The outward shift of the neighbours and defect formation energy of silicon vacancies from calculation

Using VASP, I obtained the outward shift of the neighbours and defect formation energy of 11 silicon vacancies at the r2SCAN level. These calculated values are listed in the table.

| crystal | crystal structure | defect | mean outward shift of neighbours (Å) | defect formation energy (eV) |
|---|---|---|---|---|
| BaSi6N8O | Imm2 | Si vacancy (next to 4 N), cell of 31 atoms | 0.151 | 11.65 |
| Si3C | P3m1 | Si vacancy (next to 3 C), cell of 35 atoms | 0.018 | -0.36 |
| PdRuSi4 | R-3m | Si vacancy (4-fold site), cell of 23 atoms | 0.013 | 0.88 |
| TiSi2 | Cmcm | Si vacancy (8-fold site), cell of 29 atoms | -0.016 | 1.27 |
| PdPtSi | half-Heusler | Si vacancy, cell of 23 atoms | -0.026 | 1.97 |
| ZrTi3Si8 | Amm2 | Si vacancy (next to 6 Si, 4 Ti and 2 Zr), cell of 35 atoms | -0.032 | 0.89 |
| TaAlSiC | R3m | Si vacancy, cell of 27 atoms | -0.033 | 1.48 |
| Si | Cmcm | Si vacancy (site 1 of 3), cell of 35 atoms | -0.096 | 3.84 |
| SiSn | Imm2 | Si vacancy (site 3 of 3), cell of 29 atoms | -0.459 | 1.08 |
| Si5Ge4Sn3 | P3m1 | Si vacancy (site 2 of 5), cell of 35 atoms | -0.480 | 1.52 |
| Si4GePb | P3m1 | Si vacancy (site 2 of 4), cell of 23 atoms | -0.591 | 0.18 |

Of the crystals in the table, the Si vacancy in BaSi6N8O has the largest outward shift of the neighbours, 0.151 Å, and the Si vacancy in Si4GePb has the smallest, -0.591 Å. Knowing the defect formation energy of a crystal here gives no clear indication of its outward shift of the neighbours. Defect energies are for neutral defects, with atoms taken from or returned to the pure elements.